In the following table, 9 sheets that contain tellurium are compared by their minimum direct gap and electron affinity, as calculated with LDA in VASP 6.6.1. The crystal structures were relaxed beforehand with r2SCAN+D3(BJ).

| crystal | form | minimum direct gap (eV) | electron affinity (eV) |
|---|---|---|---|
| Sn3TeSe8 | single layer | 0.91 | 5.474 |
| ThTe3 | 2 layers | 0.70 | 5.123 |
| GeBiTe3 | 2 layers | 0.85 | 4.653 |
| ThTe2I2 | 2 layers | 1.08 | 4.557 |
| In2TeSe | 2 layers | 0.97 | 4.356 |
| MoTe4Br | 2 layers | 0.91 | 4.255 |
| Mo2TeS3 | 2 layers | 1.25 | 4.251 |
| Ga4TeSe3 | 2 layers | 1.19 | 4.248 |
| SiSbTe3 | single layer | 1.38 | 4.210 |

Of the crystals listed, SiSbTe3 has the largest minimum direct gap, at 1.38 eV, and ThTe3 has the smallest, at 0.70 eV. Crystals with a larger minimum direct gap generally have a smaller electron affinity. Against this tendency, the electron affinity of ThTe2I2 is larger than that of MoTe4Br, 4.557 eV as opposed to 4.255 eV, even though ThTe2I2 has the larger minimum direct gap of the two (1.08 eV as opposed to 0.91 eV).